### Computed effective hole mass, minimum direct gap and effective electron mass for crystals that contain cadmium

The table below collects the effective hole mass, minimum direct gap and effective electron mass for 13 crystals that contain cadmium, computed with PBEsol+D3(BJ) in GPAW. For the structures, we used ones already relaxed with PBEsol, a separate method from the one used here. Unlike the other columns, the mean atomic mass follows from the formula alone.

| crystal | mean atomic mass (u) | hole mass (mₑ) | minimum direct gap (eV) | electron mass (mₑ) |
|---|---|---|---|---|
| MgCd2S3 (Imm2) | 58 | 0.43 | 1.659 | 0.172 |
| MgCdSeS (P3m1) | 62 | 0.48 | 1.613 | 0.161 |
| MgZn2CdS4 (P3m1) | 49 | 0.50 | 1.584 | 0.171 |
| Zn3CdSeS3 (R3m) | 60 | 0.32 | 1.444 | 0.136 |
| MgBeCd2Te4 (P3m1) | 96 | 0.29 | 1.188 | 0.114 |
| ZnBeCdTe3 (P3m1) | 95 | 0.25 | 1.170 | 0.108 |
| ZnCdSnTe3 (P3m1) | 113 | 0.39 | 1.129 | 0.419 |
| MgZnCdTe3 (P3m1) | 97 | 0.23 | 0.978 | 0.095 |
| BeCdSeS (P3m1) | 58 | 0.34 | 0.947 | 0.148 |
| Cd4SeS3 (P-43m) | 78 | 0.23 | 0.860 | 0.094 |
| Cd3SeS2 (I-4m2) | 80 | 0.22 | 0.755 | 0.086 |
| CdSiAs2 (I-42d) | 73 | 0.10 | 0.584 | 0.050 |
| Cd3Te2Se (Imm2) | 112 | 0.12 | 0.469 | 0.049 |

Nothing in the table has an effective hole mass above that of MgZn2CdS4, 0.50 mₑ, or below that of CdSiAs2, 0.10 mₑ. There's a trend here: go to a larger effective hole mass and the effective electron mass tends to be larger too.

One exception is MgCdSeS against ZnCdSnTe3: MgCdSeS has the larger effective hole mass (0.48 mₑ against 0.39 mₑ), yet its effective electron mass is smaller, 0.161 mₑ against 0.419 mₑ. Here's one grouping: 5 crystals that contain magnesium, with a mean effective hole mass of 0.39 mₑ, and the others, with a mean of 0.25 mₑ.